# The surface energy, density of states near the Fermi level and work function of films that contain aluminium

What follows is a table of 10 films that contain aluminium together with their surface energy, density of states near the Fermi level and work function. The values are not measured but calculated, using PBE as implemented in Quantum ESPRESSO.

| crystal | crystal structure | film | surface energy (J/m²) | DOS within 0.2 eV of the Fermi level (states/eV per atom) | work function (eV) |
|---|---|---|---|---|---|
| AlNi(110) | CsCl type | 22.5 Å | 1.55 | 0.5 | 4.8 |
| Al3CuPt(11-20) | P3m1 | 8.5 Å | 1.18 | 0.3 | 4.6 |
| Al5Mo(10-10) | P6_322 | 4.3 Å | 1.82 | 0.7 | 4.4 |
| TiAl3(100) | I4/mmm | 5.8 Å | 1.81 | 0.9 | 4.4 |
| AlCu(10-10) | R-3m | 6.4 Å | 0.96 | 0.3 | 4.3 |
| TiAl4Cu(100) | P4/nmm | 6.1 Å | 1.09 | 0.8 | 4.3 |
| Al2CuAg(11-20) | R3m | 5.8 Å | 0.96 | 0.4 | 4.3 |
| Al4CoRu(11-20) | R-3m | 4.1 Å | 1.45 | 0.6 | 4.2 |
| TaNbAl6(010) | C2/m | 3.9 Å | 2.00 | 0.9 | 4.2 |
| Al6Co(001) | Immm | 9.8 Å | 0.83 | 0.3 | 4.1 |

The surface energy broadly follows the density of states near the Fermi level, so that crystals whose density of states near the Fermi level is higher tend to have a surface energy that is higher too. The tendency does not hold everywhere. Compared with AlNi(110), TiAl4Cu(100) has the higher density of states near the Fermi level (0.8 states/eV per atom against 0.5 states/eV per atom) but a surface energy that is lower, 1.09 J/m² against 1.55 J/m².